A table of crystals with the rock-salt structure and their lattice parameter a and maximum zone-centre phonon frequency without LO shift

We calculated the lattice parameter a and maximum zone-centre phonon frequency without LO shift of 13 crystals with the rock-salt structure. The method was PBE, and the program was CP2K. The results fill the table below.

```
crystal  a (Å)  max. phonon at Γ, no LO shift (cm⁻¹)
HfB      4.834                                447.98
ScP      5.316                                301.28
NbC      4.479                                509.98
CsCl     7.112                                 88.46
ScAs     5.489                                233.09
CdSe     5.766                                 78.39
YSe      5.769                                201.32
SiC      4.052                                403.49
LiI      6.050                                105.97
KCl      6.380                                126.94
LiCl     5.163                                177.82
MoN      4.347                                128.69
AlSb     5.774                                161.04
```

NbC has the highest maximum zone-centre phonon frequency without LO shift in the table, at 509.98 cm⁻¹. CdSe has the lowest, at 78.39 cm⁻¹. Crystals with a higher maximum zone-centre phonon frequency without LO shift mostly have a smaller lattice parameter a. The rule is not strict, though. ScP and MoN go against the trend. The maximum zone-centre phonon frequency without LO shift is 301.28 cm⁻¹ for ScP and 128.69 cm⁻¹ for MoN. But the lattice parameter a is 5.316 Å for ScP and 4.347 Å for MoN, so it is larger for ScP. By maximum zone-centre phonon frequency without LO shift, KCl and MoN are almost twins, at 126.94 cm⁻¹ and 128.69 cm⁻¹. By lattice parameter a they are not. It is 6.380 Å for KCl and 4.347 Å for MoN. 3 crystals in the table contain chlorine. Their mean maximum zone-centre phonon frequency without LO shift is 131.07 cm⁻¹. For the rest, it is 257.12 cm⁻¹.